We calculated the effective electron mass, band gap and effective hole mass of 8 crystals of four elements. The calculations used PBEsol+D3(BJ) and were run in GPAW 26.7.0. Relaxation of the structures was done earlier, with r2SCAN. The formula alone gives the mean atomic mass. No calculation was needed for it.

| crystal | electron mass (mₑ) | band gap (eV) | hole mass (mₑ) | mean atomic mass (u) |
|---|---|---|---|---|
| Li8GeSnO8 (Amm2) | 0.6 | 3.3 | 1.500 | 20.83 |
| Cu2B2SeS3 (C2) | 0.5 | 1.7 | 0.488 | 40.48 |
| Ag6SbPSe6 (R3) | 0.4 | 0.8 | 0.561 | 90.98 |
| Be3HgSe2S2 (Pmm2) | 0.2 | 1.4 | 0.628 | 56.21 |
| AlGa2In3P6 (Cm) | 0.1 | 0.9 | 0.191 | 58.06 |
| Ga6SbAsP4 (C222) | 0.1 | 0.8 | 0.146 | 61.58 |
| AlGa2As2P (Cm) | 0.1 | 1.3 | 0.198 | 57.87 |
| Ga3InAsP3 (Cm) | 0.1 | 0.9 | 0.155 | 61.48 |

The mean effective electron mass is 0.1 mₑ for the 4 crystals that contain gallium, and 0.4 mₑ for the others. The effective hole mass and the effective electron mass tend to rise together. A larger effective hole mass usually comes with a larger effective electron mass. Be3HgSe2S2 and Cu2B2SeS3 break the tendency. With 0.628 mₑ, Be3HgSe2S2 has a larger effective hole mass than Cu2B2SeS3, which has 0.488 mₑ. Yet the effective electron mass of Be3HgSe2S2, 0.2 mₑ, is smaller than that of Cu2B2SeS3, 0.5 mₑ.